The table below lists gap between filled and empty levels and maximum atomic spin moment for 6 point defects in crystals that contain germanium, all calculated with revPBE in SIESTA. The crystal structures had been relaxed with PBE before these calculations.

| crystal | crystal structure | defect | gap between filled and empty levels (eV) | max. spin moment of an atom (μB) |
|---|---|---|---|---|
| SiGeO4 | Cmmm | Fe-doped, cell of 24 atoms | 0.41 | 1.6 |
| Ga4GeO8 | C2/m | Zn-doped, cell of 26 atoms | 0.00 | 0.2 |
| HfGeO4 | I4_1/a | Nb-doped, cell of 24 atoms | 0.15 | 0.7 |
| Al2Ga2GeO8 | Cm | Al vacancy (4-fold site), cell of 25 atoms | 0.00 | 0.6 |
| Si3Ge3N8 | P-6 | C-doped, cell of 42 atoms | 0.78 | 0.7 |
| GeSnP4O14 | P1 | 25% Si | 0.00 | 0.3 |

A larger gap between filled and empty levels goes, on the whole, with a larger maximum atomic spin moment. Compared with Fe-doped SiGeO4, C-doped Si3Ge3N8 has a larger gap between filled and empty levels, 0.78 eV against 0.41 eV. Even so, its maximum atomic spin moment of 0.7 μB is smaller than that of Fe-doped SiGeO4, 1.6 μB.